Listed are 9 crystals of space group P4/mmm together with their longitudinal speed of sound and c-axis product of resistivity and mean free path. The values were calculated in the unnamed code with PBEsol.

\begin{tabular}{lrr}
\hline
crystal & longitudinal speed of sound (km/s) & c-axis product of resistivity and mean free path (×10⁻¹⁶ Ω m²) \\
\hline
NiCu2Pt & 4.8 & 9.002 \\
Zr2Hf2O & 4.8 & 10.462 \\
Sc3AlCu2 & 5.8 & 18.729 \\
La2CuAu & 3.1 & 12.836 \\
Y3Zn2Cu & 4.4 & 18.663 \\
AlNi2Cu & 6.3 & 12.989 \\
HfTiB2 & 6.0 & 6.562 \\
Ti2CuMo & 5.5 & 9.516 \\
TiTaIr2 & 5.0 & 15.945 \\
\hline
\end{tabular}

Among the crystals listed, Sc3AlCu2 has the largest c-axis product of resistivity and mean free path, at 18.729 ×10⁻¹⁶ Ω m², and HfTiB2 the smallest, at 6.562 ×10⁻¹⁶ Ω m². Comparing the c-axis product of resistivity and mean free path with the longitudinal speed of sound across the table reveals no evident trend. The c-axis product of resistivity and mean free path hardly distinguishes Sc3AlCu2 (18.729 ×10⁻¹⁶ Ω m²) from Y3Zn2Cu (18.663 ×10⁻¹⁶ Ω m²), whereas the longitudinal speed of sound does, being 5.8 km/s for the former and 4.4 km/s for the latter.